The table lists the minimum direct gaps of 9 crystals of space group Pm-3m, calculated with LDA in Elk. Before these calculations, the structures were relaxed with PBE, which is a different method. The mean atomic mass in the table is not a result of the calculations. It follows directly from the chemical formula.

| crystal | mean atomic mass (u) | minimum direct gap (eV) |
|---|---|---|
| Ca3PF3 | 29.74 | 2.070 |
| Ca3PCl3 | 36.79 | 1.651 |
| Ba3CaH8 | 38.34 | 0.167 |
| Sr3CdF8 | 43.94 | 4.566 |
| BaSr3F8 | 46.01 | 6.316 |
| Ba3CaF8 | 50.34 | 5.840 |
| Ba3CaCl8 | 61.31 | 4.374 |
| Ca3PI3 | 75.99 | 1.209 |
| Ba3CaBr8 | 90.94 | 3.564 |

- Of all crystals listed, BaSr3F8 has the largest minimum direct gap (6.316 eV), while Ba3CaH8 has the smallest minimum direct gap (0.167 eV).
- For these crystals, knowing the minimum direct gap says little about the mean atomic mass.
- The minimum direct gap decreases steadily along the series Ba3CaF8 5.840 eV, Ba3CaCl8 4.374 eV, Ba3CaBr8 3.564 eV, in which a single element moves down its group.
- The 4 crystals that contain fluorine have a mean minimum direct gap of 4.698 eV, compared with 2.193 eV for the others.